# Results for gallium-doped crystals: maximum gap near the Fermi level, change in volume per atom and substitution energy

Below are 13 gallium-doped crystals with their maximum gap near the Fermi level, change in volume per atom and substitution energy, each calculated with r2SCAN using the unnamed code.

| crystal | crystal structure | defect | max. gap near the Fermi level (eV) | change in volume (%) | substitution energy (eV) |
|---|---|---|---|---|---|
| BaIn2O4 | P2_1/m | Ga-doped, cell of 28 atoms | 2.77 | -1.99 | -0.05 |
| Ba2In2O5 | Ima2 | Ga-doped, cell of 36 atoms | 1.47 | -1.91 | -0.14 |
| Cs2PtI6 | Fm-3m | Ga-doped, cell of 36 atoms | 0.63 | -0.54 | -0.23 |
| NiMoO4 | P2/c | Ga-doped, cell of 24 atoms | 1.23 | -0.30 | -1.24 |
| MnS | I-4m2 | Ga-doped, cell of 32 atoms | 1.68 | -0.16 | 1.82 |
| Sc2GeTe4 | I-4m2 | Ga-doped, cell of 35 atoms | 0.46 | 0.28 | -0.23 |
| BaGeB2O6 | R-3 | Ga-doped, cell of 70 atoms | 4.77 | 0.35 | 1.60 |
| CdSiP2 | I-42d | Ga-doped, cell of 32 atoms | 1.59 | 0.84 | 0.72 |
| MnSiN2 | Pna2_1 | Ga-doped, cell of 32 atoms | 2.29 | 0.85 | 2.84 |
| MgZnO2 | P3m1 | Ga-doped, cell of 32 atoms | 1.86 | 0.90 | 0.37 |
| LiAlO2 | P4_12_12 | Ga-doped, cell of 32 atoms | 5.24 | 0.90 | 3.08 |
| Cd2SiGeO6 | R3 | Ga-doped, cell of 40 atoms | 2.53 | 1.57 | 4.53 |
| CaZnC2O6 | R-3 | Ga-doped, cell of 40 atoms | 4.22 | 1.94 | 2.90 |

The table shows a tendency for the substitution energy to be higher when the change in volume per atom is larger. Ga-doped NiMoO4 runs against this trend. Its change in volume per atom is larger than that of Ga-doped BaIn2O4 (-0.30 % against -1.99 %), yet its substitution energy is lower (-1.24 eV against -0.05 eV). The defects are neutral, and their energies refer to atoms exchanged with the pure elements.